For 10 films that contain lead, the band gap and mean nearest-neighbour distance given below were obtained from PBE calculations performed with the unnamed code.

```
crystal            crystal structure                     film  band gap (eV)  mean nearest-neighbour distance (Å)
CdPbTeS(11-20)                   R3m                    6.4 Å            1.9                                 2.69
CdPbSeS(11-20)                   R3m                    8.5 Å            1.7                                 2.59
Pb4SeS3(11-20)                  R-3m                    8.6 Å            1.3                                 2.77
Pb2SeS(110)                     P4mm                    9.2 Å            0.9                                 2.84
SnPb2Te2Se(10-10)              P-3m1                    7.8 Å            0.7                                 2.98
SnPb4Te2S3(010)                 I4mm                    9.3 Å            0.4                                 2.89
NiPb3P4(100)                   I-42m                    5.9 Å            0.0                                 2.40
Cu2Au2Sn3Pb(010)                   –  11 Å, Pb at the surface            0.0                                 2.68
Y5Mn5Al3Pb2(100)                   –  10 Å, Pb at the surface            0.0                                 2.65
MgPb(11-20)                     R-3m                    8.9 Å            0.0                                 3.12
```

The mean nearest-neighbour distance ranges from 2.40 Å for NiPb3P4(100) to 3.12 Å for MgPb(11-20). We find no systematic dependence of the mean nearest-neighbour distance on the band gap among these crystals.